Below are the distance to the site's neighbours and change in volume per atom of 18 point defects in crystals that contain molybdenum, all calculated with r2SCAN+rVV10 using the unnamed code.

| crystal | crystal structure | defect | mean distance to neighbours (Å) | change in volume (%) |
|---|---|---|---|---|
| WMo3Te8 | P-6m2 | Se-doped, cell of 36 atoms | 2.54 | -0.745 |
| VReMo2Te8 | Pmm2 | 6.25% Br | 2.62 | 0.272 |
| WMo3Te4S4 | P3m1 | Se-doped, cell of 48 atoms | 2.56 | 0.435 |
| Al8NiCuMo2 | P4/mmm | Si-doped, cell of 24 atoms | 2.77 | -0.893 |
| WMo3Te6Se2 | P3m1 | V-doped, cell of 36 atoms | 2.59 | -0.530 |
| V2Mo2Te7Se | P3m1 | 25% Fe | 2.61 | -0.555 |
| TiMoSi | Ima2 | 25% Ta | 2.95 | 1.435 |
| WMoSe4 | P-6m2 | N-doped, cell of 24 atoms | 1.99 | -1.387 |
| WMoTe2S2 | P-6m2 | Re-doped, −1.6% biaxial strain in the (0001) plane, cell of 24 atoms | 2.41 | -0.331 |
| MoO3 | Pnma | 25% Au | 1.94 | -1.262 |
| WMo3Te7Se | P3m1 | Cr-doped, cell of 48 atoms | 2.64 | -0.275 |
| MoTeS | R3m | 25% As | 2.52 | -0.525 |
| MoTe2 | P6_3/mmc | Sn-doped, cell of 24 atoms | 2.98 | 3.694 |
| Mo3TeSeS4 | Cm | P-doped, cell of 45 atoms | 2.41 | -0.921 |
| W3MoTe4Se4 | Pm | Sb-doped, cell of 24 atoms | 2.93 | 2.383 |
| WMo3Te7S | Cm | Cl-doped, cell of 48 atoms | 2.48 | -1.011 |
| ReMo3Te8 | Pmm2 | 3.12% Sb | 2.76 | -0.570 |
| Mo4Te4Se3S | P3m1 | Br-doped, cell of 36 atoms | 2.61 | -0.699 |

Where the distance to the site's neighbours is larger, the change in volume per atom is mostly larger too. The tendency does not hold for Si-doped Al8NiCuMo2 and Se-doped WMo3Te4S4. With 2.77 Å against 2.56 Å, Si-doped Al8NiCuMo2 has the larger distance to the site's neighbours, but its change in volume per atom, -0.893 %, is smaller than that of Se-doped WMo3Te4S4, 0.435 %. For TiMoSi with 25% Ta the change in volume per atom is 1.435 % and for Sn-doped MoTe2 it is 3.694 %, a clear difference, even though their distance to the site's neighbours values, 2.95 Å and 2.98 Å, are nearly the same. Of the crystals in the table, Sn-doped MoTe2 has the largest distance to the site's neighbours, at 2.98 Å, and MoO3 with 25% Au has the smallest distance to the site's neighbours, at 1.94 Å.